We calculated the elastic constant C11, Poisson's ratio and Young's modulus of 8 crystals that contain cadmium with PET-OMAD-S+D3(BJ), running the calculations in UPET. The table gathers the results. One column needs no calculation at all: the mean atomic mass comes straight from the formula.

| crystal | C11 (GPa) | Poisson's ratio | mean atomic mass (u) | Young's modulus (GPa) |
|---|---|---|---|---|
| NaInCd2Se4 (I-42m) | 55.28 | 0.409 | 84.8 | 24.3 |
| Mg2ZnCdTe4 (P3m1) | 60.59 | 0.364 | 92.1 | 34.9 |
| LiInCd2Se4 (I-42m) | 54.01 | 0.363 | 82.8 | 36.6 |
| Cd5Te2Se2S (R3m) | 75.15 | 0.381 | 100.7 | 37.1 |
| InCd2AgSe4 (I-42m) | 67.50 | 0.390 | 95.4 | 37.5 |
| InCd2CuSe4 (I-42m) | 72.36 | 0.376 | 89.9 | 45.6 |
| NaCdP (P6_3mc) | 105.12 | 0.265 | 55.5 | 46.8 |
| CdZnS2 (P3m1) | 98.62 | 0.357 | 60.5 | 60.7 |

Sort the rows by mean atomic mass and the Poisson's ratio mostly climbs along with it, so a higher mean atomic mass usually means a higher Poisson's ratio. Not every pair follows this rule. Mg2ZnCdTe4 has a higher mean atomic mass than NaInCd2Se4 (92.1 u against 84.8 u), yet its Poisson's ratio is lower: 0.364 against 0.409. Splitting the table helps here. Crystals that contain selenium, 5 in all, average 0.384 in Poisson's ratio, and the rest average 0.329. Of all the crystals listed, NaInCd2Se4 has the highest Poisson's ratio and NaCdP the lowest Poisson's ratio, with 0.409 and 0.265.